## Calculated volume per atom, transverse speed of sound and longitudinal speed of sound of crystals that contain tantalum

This table gives calculated values, not measured ones: the volume per atom, transverse speed of sound and longitudinal speed of sound of 8 crystals that contain tantalum, obtained with HISS in the unnamed plane-wave code.

| crystal | volume per atom (Å³) | transverse speed of sound (km/s) | longitudinal speed of sound (km/s) |
|---|---|---|---|
| TaV3C4 (Pm-3m) | 9.26 | 5.5 | 9.1 |
| ZrTa2SiC4 (P3m1) | 13.45 | 2.9 | 6.0 |
| HfTa2SiC4 (P3m1) | 13.36 | 2.8 | 5.7 |
| TaNb5 (F-43m) | 18.38 | 2.3 | 5.3 |
| TaW2Mo (Heusler) | 16.07 | 2.7 | 5.2 |
| TaNb (R-3m) | 18.34 | 2.4 | 4.9 |
| Ta5Nb (R-3m) | 18.44 | 2.2 | 4.5 |
| TaPd (R-3m) | 16.29 | 1.9 | 4.4 |

TaV3C4 marks the lower end of the volume per atom values with 9.26 Å³, and Ta5Nb the upper end with 18.44 Å³. Crystals with a higher transverse speed of sound mostly have a smaller volume per atom. TaNb5 departs from this tendency: its transverse speed of sound is higher than that of TaPd (2.3 km/s against 1.9 km/s), yet its volume per atom is larger (18.38 Å³ against 16.29 Å³). Among the 3 crystals that contain carbon, the mean volume per atom is 12.02 Å³, against 17.50 Å³ for all other entries.